Calculated distance to the site's neighbours and maximum atomic spin moment for 6 point defects in crystals that contain titanium are given in the table. The calculations used PBE as implemented in SIESTA.

| crystal | crystal structure | defect | mean distance to neighbours (Å) | max. spin moment of an atom (μB) |
|---|---|---|---|---|
| TiO2 | Fd-3m | Ga-doped, cell of 24 atoms | 1.852 | 0.1 |
| TiSi2O6 | C2 | Ag-doped, cell of 36 atoms | 2.014 | 0.2 |
| TiCdCl6 | – | Nb-doped, sheet, cell of 32 atoms | 2.416 | 0.6 |
| TiBr3 | – | 4.17% Se, sheet | 2.434 | 0.9 |
| TiGeSn2Se8 | P-4 | Ga-doped, cell of 24 atoms | 2.465 | 0.2 |
| TiCl3 | – | 12.5% Pb, sheet | 2.861 | 1.0 |

Of the crystals listed, TiCl3 with 12.5% Pb has the largest distance to the site's neighbours, at 2.861 Å, while Ga-doped TiO2 has the smallest, at 1.852 Å. As a rule, though not without exceptions, a larger maximum atomic spin moment goes together with a larger distance to the site's neighbours in this table. This does not hold for Nb-doped TiCdCl6 and Ga-doped TiGeSn2Se8. Although the maximum atomic spin moment of Nb-doped TiCdCl6 is larger (0.6 μB compared with 0.2 μB), its distance to the site's neighbours is smaller (2.416 Å compared with 2.465 Å).